Mean nearest-neighbour distance and band gap, crystals of space group C2/m that contain germanium

13 crystals of space group C2/m that contain germanium with their mean nearest-neighbour distance and band gap, calculated with LDA in CP2K 2026.2.

```
crystal     mean nearest-neighbour distance (Å)  band gap (eV)
Al4GeO8                                    1.78            4.1
Ga4GeO8                                    1.84            2.3
Ge3PbO8                                    1.89            0.8
Zn3Si2GeN6                                 1.97            1.6
ZnGe2O3                                    1.98            1.9
In4GeO8                                    1.99            1.0
Mg3SiGe2N6                                 2.00            2.9
Ge                                         2.40            0.0
Ge2Sn                                      2.48            0.0
TiSiGe                                     2.49            0.0
Ga3Ge                                      2.64            0.0
Ge7TeSe6                                   2.76            0.0
GeSn3                                      2.78            0.0
```

Where band gap is larger, mean nearest-neighbour distance is mostly smaller. For Mg3SiGe2N6 the band gap is larger than for Ge3PbO8 (2.9 eV, 0.8 eV), but the mean nearest-neighbour distance is larger (2.00 Å, 1.89 Å). With one element replaced down its group (Al4GeO8 4.1 eV, Ga4GeO8 2.3 eV, In4GeO8 1.0 eV), band gap goes down at each step.